The table below gives the density of states near the Fermi level, change in volume per atom and distance to the site's neighbours of 18 point defects in crystals that contain nitrogen. All values were obtained from LAK calculations carried out in VASP.

```json
[
  {"crystal": "Al3GaPN3", "crystal structure": "P3m1", "defect": "In-doped, cell of 32 atoms", "DOS within 0.4 eV of the Fermi level (states/eV per atom)": 0.05, "change in volume (%)": 2.019, "mean distance to neighbours (Å)": 2.16},
  {"crystal": "B4AsPN2", "crystal structure": "P1", "defect": "25% C", "DOS within 0.4 eV of the Fermi level (states/eV per atom)": 0.06, "change in volume (%)": 0.981, "mean distance to neighbours (Å)": 1.54},
  {"crystal": "GaInAsN", "crystal structure": "P3m1", "defect": "Sn-doped, cell of 32 atoms", "DOS within 0.4 eV of the Fermi level (states/eV per atom)": 0.11, "change in volume (%)": 0.902, "mean distance to neighbours (Å)": 2.73},
  {"crystal": "Al2Ga4PN5", "crystal structure": "P3m1", "defect": "20% O", "DOS within 0.4 eV of the Fermi level (states/eV per atom)": 0.13, "change in volume (%)": 2.755, "mean distance to neighbours (Å)": 1.99},
  {"crystal": "Hf2CN", "crystal structure": "P4/mmm", "defect": "25% S", "DOS within 0.4 eV of the Fermi level (states/eV per atom)": 0.23, "change in volume (%)": 5.729, "mean distance to neighbours (Å)": 2.47},
  {"crystal": "Ti4C3N", "crystal structure": "Pm-3m", "defect": "O-doped, cell of 32 atoms", "DOS within 0.4 eV of the Fermi level (states/eV per atom)": 0.23, "change in volume (%)": 0.187, "mean distance to neighbours (Å)": 2.23},
  {"crystal": "ZrN", "crystal structure": "NiAs type", "defect": "25% Hf", "DOS within 0.4 eV of the Fermi level (states/eV per atom)": 0.27, "change in volume (%)": -1.266, "mean distance to neighbours (Å)": 2.28},
  {"crystal": "Zr2Hf5N7", "crystal structure": "Immm", "defect": "14.3% O", "DOS within 0.4 eV of the Fermi level (states/eV per atom)": 0.31, "change in volume (%)": 0.216, "mean distance to neighbours (Å)": 2.34},
  {"crystal": "Zr5HfN6", "crystal structure": "P-6m2", "defect": "16.7% B", "DOS within 0.4 eV of the Fermi level (states/eV per atom)": 0.33, "change in volume (%)": 3.469, "mean distance to neighbours (Å)": 2.34},
  {"crystal": "Zr2Hf3N5", "crystal structure": "R-3m", "defect": "20% O", "DOS within 0.4 eV of the Fermi level (states/eV per atom)": 0.34, "change in volume (%)": 0.521, "mean distance to neighbours (Å)": 2.35},
  {"crystal": "MoN", "crystal structure": "P6_3mc", "defect": "12.5% Ir", "DOS within 0.4 eV of the Fermi level (states/eV per atom)": 0.34, "change in volume (%)": 1.152, "mean distance to neighbours (Å)": 2.29},
  {"crystal": "Zr2HfTiN4", "crystal structure": "R3m", "defect": "12.5% Ta", "DOS within 0.4 eV of the Fermi level (states/eV per atom)": 0.35, "change in volume (%)": -0.860, "mean distance to neighbours (Å)": 2.23},
  {"crystal": "Zr2NbN3", "crystal structure": "P-3m1", "defect": "O-doped, cell of 24 atoms", "DOS within 0.4 eV of the Fermi level (states/eV per atom)": 0.36, "change in volume (%)": 0.249, "mean distance to neighbours (Å)": 2.39},
  {"crystal": "Hf2TiN3", "crystal structure": "Immm", "defect": "25% Ta", "DOS within 0.4 eV of the Fermi level (states/eV per atom)": 0.37, "change in volume (%)": -1.320, "mean distance to neighbours (Å)": 2.24},
  {"crystal": "HfTiN2", "crystal structure": "P4/mmm", "defect": "Se-doped, cell of 32 atoms", "DOS within 0.4 eV of the Fermi level (states/eV per atom)": 0.39, "change in volume (%)": 4.745, "mean distance to neighbours (Å)": 2.50},
  {"crystal": "TaNbN", "crystal structure": "P31m", "defect": "O-doped, cell of 27 atoms", "DOS within 0.4 eV of the Fermi level (states/eV per atom)": 0.40, "change in volume (%)": 0.209, "mean distance to neighbours (Å)": 2.20},
  {"crystal": "ZrMoN2", "crystal structure": "P-6m2", "defect": "O-doped, cell of 36 atoms", "DOS within 0.4 eV of the Fermi level (states/eV per atom)": 0.43, "change in volume (%)": 0.279, "mean distance to neighbours (Å)": 2.35},
  {"crystal": "WN", "crystal structure": "WC type", "defect": "25% Mo", "DOS within 0.4 eV of the Fermi level (states/eV per atom)": 0.49, "change in volume (%)": 0.345, "mean distance to neighbours (Å)": 2.22}
]
```

Within this set, the distance to the site's neighbours does not vary with the change in volume per atom in any systematic way. The largest distance to the site's neighbours in the table is that of Sn-doped GaInAsN (2.73 Å), and the smallest is that of B4AsPN2 with 25% C (1.54 Å).